Using VASP, the formation energy, density and density of states near the Fermi level of the 10 crystals that contain tin collected in this table were computed with PBEsol.

| crystal | formation energy (eV/atom) | density (g/cm³) | DOS within 0.2 eV of the Fermi level (states/eV per atom) |
|---|---|---|---|
| NbSn2B (R3m) | 0.14 | 7.632 | 0.48 |
| Cu2AuSn (Ama2) | -0.03 | 11.727 | 0.26 |
| InNiAuSn (P3m1) | -0.24 | 10.578 | 0.50 |
| In2Au4PdSn (Pmm2) | -0.15 | 13.282 | 0.32 |
| NiCuAg4Sn2 (Pm) | 0.01 | 9.958 | 0.36 |
| MnNiSn (P6_3/mmc) | -0.10 | 8.947 | 0.70 |
| AgAu2Sn (R3m) | -0.05 | 13.846 | 0.24 |
| Si3Ge4Sn2C (Imm2) | 0.28 | 4.883 | 0.12 |
| In3Sn (I4/mmm) | 0.00 | 7.433 | 0.43 |
| Ge5Sn2C (R3m) | 0.31 | 5.683 | 0.10 |

Crystals with a higher density tend to have a lower formation energy. One deviation concerns AgAu2Sn and InNiAuSn, where the density is higher for AgAu2Sn (13.846 g/cm³, compared with 10.578 g/cm³ for InNiAuSn) but the formation energy of AgAu2Sn (-0.05 eV/atom) is higher than that of InNiAuSn (-0.24 eV/atom). The lowest density is found for Si3Ge4Sn2C (4.883 g/cm³), the highest density for AgAu2Sn (13.846 g/cm³).